## How films with (010) faces that contain oxygen compare in minimum direct gap and electron affinity

Here are 17 films with (010) faces that contain oxygen, each with its minimum direct gap and electron affinity. The numbers come from calculations with PBE, run in CP2K 2026.2.

```
crystal         crystal structure    film  minimum direct gap (eV)  electron affinity (eV)
LuTaO4(010)                    Pc   5.1 Å                    3.860                    3.61
LaBO3(010)                 P2_1/m   5.1 Å                    3.805                    2.71
LaTaO4(010)                Cmc2_1  15.0 Å                    3.510                    2.76
LaLuO3(010)                P2_1/m   3.8 Å                    3.196                    1.47
TiO2(010)                    Pbcn   5.6 Å                    2.759                    4.72
Sr2ZnWO6(010)              P2_1/c  11.2 Å                    2.377                    3.67
SiGeN2O(010)                   Cc  11.4 Å                    2.358                    4.38
ZrO2(010)                  P2_1/c   7.9 Å                    2.222                    1.52
SiGeO4(010)                  Cmmm  15.3 Å                    1.940                    5.91
Li2ZrO3(010)                 C2/c   4.5 Å                    1.786                    3.02
ScAl2InO6(010)             P2_1/c  10.3 Å                    1.723                    4.34
VInO4(010)                   P2/c  11.5 Å                    1.635                    5.32
HfSnO4(010)                  Cmmm  13.8 Å                    1.566                    5.91
TiGeO4(010)                  Cmmm  13.0 Å                    1.275                    6.57
SnSiO4(010)                  Cmmm  12.9 Å                    1.184                    6.40
SnO2(010)                    Pbcn   8.7 Å                    0.952                    6.50
AlGaCu2O4(010)               C2/m   5.9 Å                    0.841                    3.96
```

The electron affinity spans a range from 1.47 eV for LaLuO3(010) to 6.57 eV for TiGeO4(010). There is a clear tendency here. The minimum direct gap is usually smaller when the electron affinity is larger. The tendency does not hold for SiGeO4(010) and AlGaCu2O4(010). Of the two, SiGeO4(010) has the larger electron affinity, at 5.91 eV compared with 3.96 eV. But its minimum direct gap of 1.940 eV is larger than the 0.841 eV of AlGaCu2O4(010). One more pair runs against the pattern, TiO2(010) and Li2ZrO3(010). Of the two, TiO2(010) has the larger electron affinity, 4.72 eV against 3.02 eV. Its minimum direct gap is still larger, at 2.759 eV compared with 1.786 eV for Li2ZrO3(010). LuTaO4(010) and Sr2ZnWO6(010) have nearly the same electron affinity, 3.61 eV and 3.67 eV. Their minimum direct gap differs clearly, 3.860 eV against 2.377 eV.